Values of outward shift of the neighbours, gap between filled and empty levels and maximum shift of a host atom in point defects in crystals that contain sulfur

Below you will find 7 point defects in crystals that contain sulfur, each with its outward shift of the neighbours, gap between filled and empty levels and maximum shift of a host atom as calculated in VASP with PBEsol.

| crystal | crystal structure | defect | mean outward shift of neighbours (Å) | gap between filled and empty levels (eV) | max. shift of a host atom (Å) |
|---|---|---|---|---|---|
| PbS2 | I4/mcm | Pb vacancy, cell of 23 atoms | 0.0 | 0.0 | 0.25 |
| PtS2 | – | Pt vacancy, sheet, cell of 35 atoms | −0.1 | 0.6 | 0.60 |
| CsLuS2 | P6_3/mmc | Lu vacancy, cell of 31 atoms | 0.2 | 0.0 | 0.17 |
| Zn3CdS4 | P3m1 | Zn vacancy (site 2 of 3), cell of 31 atoms | −0.1 | 0.0 | 0.23 |
| Cd4SeS3 | P3m1 | Cd vacancy (site 2 of 4), cell of 31 atoms | −0.2 | 0.0 | 0.23 |
| ZnS | wurtzite | Zn vacancy, cell of 35 atoms | −0.1 | 0.0 | 0.10 |
| ZnCd3S4 | P-43m | S vacancy, cell of 31 atoms | −0.3 | 1.9 | 0.57 |

The maximum shift of a host atom is largest for the Pt vacancy in PtS2 (0.60 Å) and smallest for the Zn vacancy in ZnS (0.10 Å). The gap between filled and empty levels and the maximum shift of a host atom mostly move together in this table, with a larger gap between filled and empty levels usually meaning a larger maximum shift of a host atom. An example that does not fit is the S vacancy in ZnCd3S4, whose gap between filled and empty levels of 1.9 eV is larger than the 0.6 eV of the Pt vacancy in PtS2, while its maximum shift of a host atom, at 0.57 Å, is smaller than the 0.60 Å of the Pt vacancy in PtS2.